# On the substitution energy and density of states near the Fermi level of cadmium-doped crystals

The following table holds calculated substitution energy and density of states near the Fermi level for 19 cadmium-doped crystals. The calculations used PBE and were run in VASP.

| crystal | crystal structure | defect | substitution energy (eV) | DOS within 0.4 eV of the Fermi level (states/eV per atom) |
|---|---|---|---|---|
| Ga4In2Sb5P | Pm | Cd-doped, cell of 24 atoms | 0.354 | 0.158 |
| SrAl2Si2 | P-3m1 | Cd-doped, cell of 30 atoms | 0.655 | 0.177 |
| Al3Pt2 | P-3m1 | Cd-doped, cell of 30 atoms | 1.643 | 0.218 |
| Al10WMo | P312 | Cd-doped, cell of 36 atoms | 1.478 | 0.229 |
| AlCu3 | P4/mmm | Cd-doped, cell of 32 atoms | 1.043 | 0.295 |
| Mg3Au | P6_3/mmc | Cd-doped, −0.8% biaxial strain in the (0001) plane, cell of 32 atoms | 0.025 | 0.299 |
| Sc6In2CN | Fm-3m | Cd-doped, cell of 40 atoms | 0.678 | 0.357 |
| Al2Cu | I4/mcm | Cd-doped, cell of 24 atoms | 0.691 | 0.361 |
| MgAl2 | Cmcm | Cd-doped, cell of 36 atoms | 0.074 | 0.418 |
| Mg5Al3 | Amm2 | Cd-doped, cell of 64 atoms | -0.161 | 0.427 |
| Ta2Ga3 | P4/m | Cd-doped, cell of 30 atoms | 0.650 | 0.448 |
| Li2Mg | Cmcm | Cd-doped, cell of 36 atoms | -0.579 | 0.479 |
| AlIr | P3m1 | Cd-doped, −3% biaxial strain in the (0001) plane, cell of 32 atoms | 2.269 | 0.554 |
| Mg2Mn2N | Cmmm | Cd-doped, cell of 30 atoms | -1.188 | 0.617 |
| NaFeAs | P4/nmm | Cd-doped, cell of 24 atoms | 0.863 | 0.674 |
| Hf6NiSb2 | P-62m | Cd-doped, cell of 27 atoms | 1.899 | 0.738 |
| BaHg | CsCl type | Cd-doped, cell of 32 atoms | 0.419 | 0.797 |
| AlGaFeCo | P4mm | Cd-doped, cell of 32 atoms | 2.010 | 0.810 |
| AgSe | zinc blende | Cd-doped, cell of 32 atoms | -1.220 | 0.830 |

No tendency connects the density of states near the Fermi level with the substitution energy among these crystals. No crystal here exceeds Cd-doped AlIr in substitution energy, and none falls below Cd-doped AgSe.

All defects are taken as neutral. Their energies are given for atoms exchanged with the pure elements.